## Crystals that contain hydrogen, computed longitudinal speed of sound, band gap, Debye temperature and density

The table lists longitudinal speed of sound, band gap, Debye temperature and density for 13 crystals that contain hydrogen, calculated with PBEsol in Quantum ESPRESSO 7.5.

```
crystal	structure	longitudinal speed of sound (km/s)	band gap (eV)	elastic Debye temperature (K)	density (g/cm³)
LiPbH3	cubic perovskite	3.372	0.00	283	6.90
K4H3Cl	Pm-3m	4.413	3.22	292	1.60
NaHO	P2_1/m	4.614	2.97	379	2.12
K3NaH4	Pm-3m	4.726	2.04	350	1.50
SrGa2H2	P-3m1	4.741	0.00	405	5.08
HfTiH4	P4/mmm	4.922	0.00	353	8.23
SrGaSiH	P3m1	5.211	0.27	407	4.30
NaH	rock salt	5.961	3.60	514	1.45
NiH	rock salt	6.415	0.00	569	8.03
CaH2	Pnma	6.883	2.81	606	2.04
LiNiH2	P4/mmm	6.891	0.00	717	4.54
Mg2FeH6	Fm-3m	7.667	1.81	809	2.88
Li4H3Cl	Pm-3m	7.816	3.88	727	1.23
```

Debye temperature ranges from 283 K for LiPbH3 to 809 K for Mg2FeH6. Crystals with a higher longitudinal speed of sound mostly have a higher Debye temperature as well. The tendency does not hold for K3NaH4 and NaHO. Despite a higher longitudinal speed of sound (4.726 km/s against 4.614 km/s), K3NaH4 has a lower Debye temperature, 350 K against 379 K.